## Calculated work function and density of states near the Fermi level for films with (100) faces

Calculations with r2SCAN+rVV10 in VASP give the work function and density of states near the Fermi level of the 11 films with (100) faces shown in the table. Before the calculations, each structure was relaxed using PBEsol.

| crystal | crystal structure | film | work function (eV) | DOS within 0.2 eV of the Fermi level (states/eV per atom) |
|---|---|---|---|---|
| IrRe3(100) | I4/mmm | 3.9 Å | 4.83 | 1.347 |
| Ni2CuSn(100) | Ama2 | 8.5 Å | 4.81 | 0.630 |
| LuOs2Si2(100) | I4/mmm | 4.1 Å | 4.71 | 0.907 |
| InAu2Sb(100) | Pmmn | 8.8 Å | 4.53 | 0.309 |
| YCo2Ge2(100) | I4/mmm | 3.9 Å | 4.36 | 0.854 |
| Ti2Mo2CN(100) | I-4m2 | 6.3 Å | 4.08 | 0.706 |
| LaCu2Si2(100) | I4/mmm | 6.2 Å | 4.02 | 0.493 |
| TiSi(100) | Cmmm | 9.0 Å | 3.96 | 0.711 |
| TiRuMo2N2(100) | Imm2 | 4.2 Å | 3.88 | 0.800 |
| HfTiSi2(100) | – | 7 Å, Hf at the surface | 3.70 | 0.451 |
| Ba3Al2Si2(100) | Immm | 10.6 Å | 3.06 | 0.854 |

Knowing the work function of a crystal in this table says little about its density of states near the Fermi level. The highest density of states near the Fermi level in the table belongs to IrRe3(100), with 1.347 states/eV per atom. The lowest belongs to InAu2Sb(100), with 0.309 states/eV per atom.